Band gap and formation energy of crystals of space group P2_1/m that contain tin

The table lists band gap and formation energy for 11 crystals of space group P2_1/m that contain tin. We compute every value with LDA, running SIESTA 5.4.2.

```
crystal	band gap (eV)	formation energy (eV/atom)
Ni6MoSn	0.00	-0.156
PtSnSe4	0.00	-0.371
ZnSnO2	1.05	-1.467
SnSeS	0.35	-0.489
K4SiSnO6	2.86	-2.233
CdSnO2	0.43	-1.302
Cu2AgSn	0.00	0.053
TiSnSe4	0.00	-0.738
MgSnO2	1.66	-2.079
MoSnS4	0.00	-0.677
SnPbO2	0.32	-1.418
```

If we compare any two crystals, the one with the higher formation energy most often has the smaller band gap. One exception shows up with SnSeS and TiSnSe4: SnSeS has the higher formation energy (-0.489 eV/atom against -0.738 eV/atom), and still its band gap is larger, 0.35 eV against 0.00 eV. We get a mean band gap of 1.26 eV for the 5 crystals that contain oxygen and 0.06 eV for all the others.